Films with (110) faces: surface energy and work function

Consider 9 films with (110) faces. For each of them, surface energy and work function were calculated with PBEsol, using SIESTA, and the results are collected in the table.

| crystal | crystal structure | film | surface energy (J/m²) | work function (eV) |
|---|---|---|---|---|
| Li2InNi(110) | F-43m | 8.7 Å | 1.2 | 3.703 |
| LiLu2Pt(110) | Heusler | 7.2 Å | 1.4 | 3.030 |
| LaZn2(110) | Imma | 5.9 Å | 1.5 | 2.710 |
| Zr2CN(110) | P4/mmm | 11.5 Å | 1.8 | 2.686 |
| AlNiCu2(110) | F-43m | 10.1 Å | 2.1 | 4.809 |
| AlFeCoNi(110) | P4mm | 6.1 Å | 2.2 | 4.679 |
| ZnNi(110) | P4/mmm | 3.8 Å | 2.4 | 3.978 |
| FeNi5(110) | Pmmm | 8.0 Å | 2.6 | 5.043 |
| WMoSi4(110) | Cmme | 7.8 Å | 2.9 | 4.752 |

Work function and surface energy tend to move together here, a larger work function mostly coming with a higher surface energy. Against the tendency, Li2InNi(110) combines a larger work function than Zr2CN(110) (3.703 eV against 2.686 eV) with a surface energy that is lower (1.2 J/m² against 1.8 J/m²). Both AlFeCoNi(110) and WMoSi4(110) have close values of work function (4.679 eV and 4.752 eV), yet AlFeCoNi(110) has a surface energy of 2.2 J/m² and WMoSi4(110) one of 2.9 J/m².